# Band gaps for a set of crystals of space group Cm that contain selenium

Calculations with PBE in GPAW 26.7.0 have given us the band gaps of 9 crystals of space group Cm that contain selenium, which are set out in the table below. Structural relaxation had already been carried out with r2SCAN before these values were calculated. The column for mean atomic mass is derived from the formulas alone and required no calculation.

```
crystal     band gap (eV)  mean atomic mass (u)
Hg5Te3Se2            0.00                   154
Hg7Te5SeS            0.00                   154
Hg7Te5Se2            0.00                   157
Cd6TeSe5             0.37                   100
SnPb2Te2Se           0.42                   145
BiSbTe2Se            0.42                   133
ZnIn2TeSe3           0.70                    94
Cd5PbSe4S2           0.76                    96
Zn6Se5S              1.42                    68
```

The table suggests that a larger band gap goes, more often than not, with a lower mean atomic mass. The comparison between SnPb2Te2Se and Cd6TeSe5 runs the other way. Although the band gap of SnPb2Te2Se is larger, at 0.42 eV against 0.37 eV, its mean atomic mass is higher, at 145 u against 100 u. Taking the mean band gap separately, we obtain 0.00 eV for the 3 crystals that contain mercury and 0.68 eV for all others.

It is worth recalling that PBE tends to give band gaps below the measured values.